Crystals of three elements: minimum optical phonon frequency, formation energy and elastic constant C11

We report here the minimum optical phonon frequency, formation energy and elastic constant C11 of 8 crystals of three elements, as calculated at the PBEsol level in the unnamed code.

| crystal | structure | min. optical phonon at Γ (cm⁻¹) | formation energy (eV/atom) | C11 (GPa) |
|---|---|---|---|---|
| HfTiN2 | P4/nmm | 116.9 | −1.870 | 512.2 |
| Zr2NbSi2 | P4/mbm | 128.5 | −0.930 | 321.9 |
| Ta2CuRu | P4mm | 136.0 | −0.109 | 314.6 |
| Ti3Co4Cu | R-3m | 135.2 | −0.360 | 304.1 |
| Zr2HfC | P6_3/mmc | 45.0 | −0.473 | 270.2 |
| Al6SbP5 | P3m1 | 41.4 | −0.453 | 138.6 |
| Ba2HfSe4 | I4/mmm | −34.2 | −1.755 | 112.8 |
| CsP4F13 | I-4 | 31.4 | −2.417 | 9.1 |

Of the crystals considered, Ta2CuRu has the highest minimum optical phonon frequency, at 136.0 cm⁻¹, whereas Ba2HfSe4, at −34.2 cm⁻¹, has the lowest. The minimum optical phonon frequency and the elastic constant C11 broadly increase together across the table. The comparison of Ta2CuRu with HfTiN2 runs counter to this trend. Although Ta2CuRu has the higher minimum optical phonon frequency of the two (136.0 cm⁻¹ against 116.9 cm⁻¹), its elastic constant C11 is lower (314.6 GPa against 512.2 GPa).

Negative entries in the table denote imaginary phonon frequencies, which indicate that the structure is not stable in this form.